## Table of phonon-limited resistivity at 300 K, density and volume per atom for crystals of space group Pm-3m

The table below lists phonon-limited resistivity at 300 K, density and volume per atom for 14 crystals of space group Pm-3m. All values were calculated at the PBEsol level with the unnamed plane-wave code.

```
crystal,resistivity from phonons at 300 K (μΩ cm),density (g/cm³),volume per atom (Å³)
LuRh3B,21.59,11.73,13.996
YRh3B,20.71,9.49,14.292
Ti3TaC4,14.10,7.59,10.186
Zr4CN3,13.52,7.23,12.020
La4O,40.44,7.16,26.524
Zr4BN3,20.77,7.04,12.314
Zr3TiN4,17.21,6.95,11.276
La3ZrO,42.10,6.95,25.037
Ti3CdN,53.64,6.34,14.140
Ti3CdC,32.52,6.05,14.715
ZrTi3N4,18.30,6.02,10.034
Sc3GaO,26.24,4.60,15.918
MgSc3O,24.09,3.32,17.527
Ca3SiN,64.38,2.53,21.343
```

The phonon-limited resistivity at 300 K ranges from 13.52 μΩ cm for Zr4CN3 to 64.38 μΩ cm for Ca3SiN. There is a tendency for the phonon-limited resistivity at 300 K to be higher in crystals whose volume per atom is larger, with some exceptions. The tendency does not hold for MgSc3O compared with Ti3CdN. With a larger volume per atom (17.527 Å³, against 14.140 Å³ for Ti3CdN), MgSc3O has a lower phonon-limited resistivity at 300 K, 24.09 μΩ cm against 53.64 μΩ cm. YRh3B and Ti3CdN have nearly the same volume per atom (14.292 Å³ and 14.140 Å³) but clearly different phonon-limited resistivities at 300 K (20.71 μΩ cm and 53.64 μΩ cm).